The values of elastic constant C11 and density shown here for 8 crystals that contain cobalt were obtained from calculations with MACE-MPA-0, run in MACE 0.3.16. The mean atomic mass depends only on the formula of a crystal and is therefore not part of the calculated results.

```
crystal      structure  C11 (GPa)  density (g/cm³)  mean atomic mass (u)
CoNiSn2          P-3m1     156.28              8.5                    89
Gd2Al4Ga4Co     P4/mmm     158.43              6.3                    69
Al2CoNi        Heusler     239.44              6.0                    43
Co2AgW          P4/mmm     298.68             12.7                   102
TaCo2Ag         P4/mmm     302.64             12.4                   102
ScCo3C           Pm-3m     308.34              7.1                    47
VCo2MoP4         P-6m2     315.01              6.4                    49
CoCuMo6           Pm-3     438.86              9.7                    87
```

Sorting the crystals by elastic constant C11 does not bring any clear order into their densities. The highest elastic constant C11 in the table belongs to CoCuMo6 (438.86 GPa), the lowest to CoNiSn2 (156.28 GPa).